## Crystals that contain silver: densities of states near the Fermi level

I run PBEsol calculations in FLEUR for 20 crystals that contain silver, and the table shows the resulting densities of states near the Fermi level. For the structures, I rely on relaxations done with PBE before the present calculations. The mean atomic mass is not a calculated result. It follows from the formula alone.

```
crystal,structure,DOS within 0.2 eV of the Fermi level (states/eV per atom),mean atomic mass (u)
Al6CoAg,P-6m2,0.50,41
Al4NiCu2Ag,Pmmm,0.24,50
Li2AgSn,F-43m,0.27,60
AlAg,P4/mmm,0.39,67
AlCo2Ag2As,P3m1,0.75,73
ZrAg3B2,P6/mmm,0.37,73
Co4AgRh,P-6,0.84,74
GaFe2Ag4Si,R-3m,1.11,80
AgAs3,Cu3Au type,0.63,83
AlAgTe2,R-3m,0.37,98
In2NiCuAg4,Pmm2,0.41,98
InCuAg2,Pmm2,0.34,99
CuAg2Sb,Pmm2,0.27,100
In3Ag7,C2,0.26,110
Ag2PdSn,Pm,0.40,110
In2Cu2AgAu,P-6m2,0.23,110
Ag2I3,R-3c,1.13,119
AgW,CsCl type,1.28,146
AgHg,P2_13,0.28,154
AgW4,Fmmm,0.55,169
```

The density of states near the Fermi level ranges from 0.23 states/eV per atom for In2Cu2AgAu up to 1.28 states/eV per atom for AgW. Between the mean atomic mass and the density of states near the Fermi level, this table shows no clear relation. ZrAg3B2 has a density of states near the Fermi level of 0.37 states/eV per atom and Co4AgRh one of 0.84 states/eV per atom, although their mean atomic mass is almost the same (73 u and 74 u).